**Volume per atom and formation energy for a set of crystals that contain aluminium**

Set out below are the volume per atom and formation energy of 14 crystals that contain aluminium. Every value was calculated with UPET, using PET-OMAD-S.

| crystal | structure | volume per atom (Å³) | formation energy (eV/atom) |
|---|---|---|---|
| Li6AlCu | P-6m2 | 16.07 | 0.001 |
| Al3In3Sb5N | Pm | 27.31 | −0.026 |
| AlTlAsP | P3m1 | 24.82 | −0.092 |
| TaAl2 | P6_222 | 16.37 | −0.112 |
| Al2In3Sb3As2 | Imm2 | 29.58 | −0.148 |
| Ca6AlAu | C2/m | 32.07 | −0.191 |
| Al5Mo | P6_322 | 15.13 | −0.228 |
| Al3In3As5P | P3m1 | 25.02 | −0.301 |
| Al2In3N5 | Cm | 13.28 | −0.555 |
| Al2InN3 | Immm | 9.83 | −0.714 |
| Al3In2B3N8 | Pm | 9.65 | −0.741 |
| YAl2BN4 | Pm | 10.98 | −1.073 |
| ScAl6GaN8 | P1 | 11.02 | −1.377 |
| Sc3AlN4 | P2_1/m | 10.45 | −1.861 |

The volume per atom ranges from 9.65 Å³ for Al3In2B3N8 to 32.07 Å³ for Ca6AlAu. In most cases, the crystal with the higher formation energy of a given pair is also the one with the larger volume per atom.

Compare Li6AlCu with Ca6AlAu: the formation energy is higher for Li6AlCu (0.001 eV/atom, against −0.191 eV/atom), whereas the volume per atom is smaller (16.07 Å³, against 32.07 Å³). The tendency is also broken by Al2InN3 and ScAl6GaN8. Of the two, Al2InN3 has the higher formation energy, −0.714 eV/atom as against −1.377 eV/atom, while its volume per atom (9.83 Å³) is nonetheless smaller than that of ScAl6GaN8 (11.02 Å³). Those crystals that contain arsenic, 3 in number, average 26.47 Å³ in volume per atom, whereas the rest average 15.65 Å³.